Listed here are 14 single layers together with their minimum direct gap and electron affinity. The calculations used LDA as implemented in Quantum ESPRESSO. Before these calculations, all structures had been relaxed with r2SCAN+D3(BJ).

```
crystal  minimum direct gap (eV)  electron affinity (eV)
MgI2                         3.9                   3.103
ScCl3                        3.7                   4.602
CdCl2                        3.7                   4.398
ZrMo2O8                      3.3                   5.849
CdBr2                        3.1                   4.314
AlSe                         2.4                   3.817
SiH                          2.3                   3.157
MgZnI4                       2.2                   4.499
ZrBrN                        1.8                   4.873
WSe2                         1.6                   3.843
InTe                         1.5                   4.235
B2AsN                        1.1                   4.247
Sb2Te3                       0.9                   4.550
Tl2O                         0.8                   4.287
```

Sorting the table by electron affinity leaves the minimum direct gap without any clear pattern.